A comparison of formation energy and maximum atomic spin moment across crystals of four elements

Listed below are the formation energy and maximum atomic spin moment of 15 crystals of four elements, each of them calculated at the PBE level with Quantum ESPRESSO 7.5.

| crystal | structure | formation energy (eV/atom) | max. spin moment of an atom (μB) |
|---|---|---|---|
| Ti2TaNbO8 | Immm | -2.821 | 0.317 |
| HfTiV2O8 | P2 | -2.762 | 0.866 |
| Ti2NbVO8 | Pmmm | -2.735 | 1.091 |
| LiTiFeO4 | Imm2 | -2.199 | 3.535 |
| NbV2FeO8 | C2/m | -2.162 | 3.300 |
| Ca2FeSbO6 | P4/mmm | -1.938 | 3.282 |
| LuFeBi2O6 | R3 | -1.773 | 3.757 |
| Li2CoNiO4 | P-3m1 | -1.340 | 0.771 |
| ZrTiCrN3 | Imm2 | -1.266 | 2.117 |
| SrRuNO2 | P4/mmm | -1.180 | 0.328 |
| NaLiNi2O4 | P2/m | -1.173 | 1.180 |
| CaCoPdAs2 | I-4m2 | -0.562 | 1.304 |
| Ti4Al4NiCu3 | Pm | -0.344 | 0.817 |
| Mn2FeSiC | P4/mmm | -0.146 | 0.951 |
| ZrMnOsMo | I-4m2 | -0.040 | 1.587 |

Within this set, LuFeBi2O6 has the largest maximum atomic spin moment, at 3.757 μB, whereas Ti2TaNbO8 has the smallest maximum atomic spin moment, at 0.317 μB. For the crystals considered here, knowing the maximum atomic spin moment says little about the formation energy, as no consistent relation between them can be seen. For the 5 crystals that contain iron, the maximum atomic spin moment averages 2.965 μB, whereas for the remaining crystals it averages 1.038 μB.